Calculations with PBEsol in SIESTA yield the maximum gap near the Fermi level and maximum atomic spin moment of 13 point defects in crystals that contain aluminium, which the table collects. Before these calculations, the structures were relaxed with PBE.

```
crystal	crystal structure	defect	max. gap near the Fermi level (eV)	max. spin moment of an atom (μB)
AlAgS2	I-42d	Ag-on-Al antisite, cell of 32 atoms	1.82	0.00
Al2O3	R-3c	P-doped, cell of 40 atoms	2.42	0.59
AlInO3	R32	Pb-doped, cell of 40 atoms	0.95	0.21
AlIn3O6	R3	In vacancy (site 3 of 3), cell of 39 atoms	1.48	0.45
AlAs	zinc blende	Al-on-As antisite, cell of 54 atoms	0.47	0.59
AlN	rock salt	N vacancy, cell of 31 atoms	3.17	0.10
ScAl3N4	Pm-3m	Si-doped, cell of 32 atoms	0.91	0.27
AlGaO3	C2/m	16.7% Zn	2.70	0.20
NaAlO2	R-3m	Al vacancy, +1.2% biaxial strain in the (0001) plane, cell of 27 atoms	4.18	0.41
CsAlO2	Fd-3m	Al interstitial, cell of 33 atoms	1.68	0.46
ScAlN2	Pmn2_1	Sc vacancy, cell of 31 atoms	1.96	0.63
Al3GaO6	R3	Ga vacancy, cell of 39 atoms	4.15	0.45
ZnAl2Se4	I-4	Al vacancy (site 1 of 2), cell of 34 atoms	1.88	0.54
```

With 0.63 μB, the Sc vacancy in ScAlN2 has the largest maximum atomic spin moment of all, while the maximum atomic spin moment of the Ag-on-Al antisite in AlAgS2, 0.00 μB, is the smallest in the table. The maximum atomic spin moment does not follow the maximum gap near the Fermi level in any recognisable way within this table.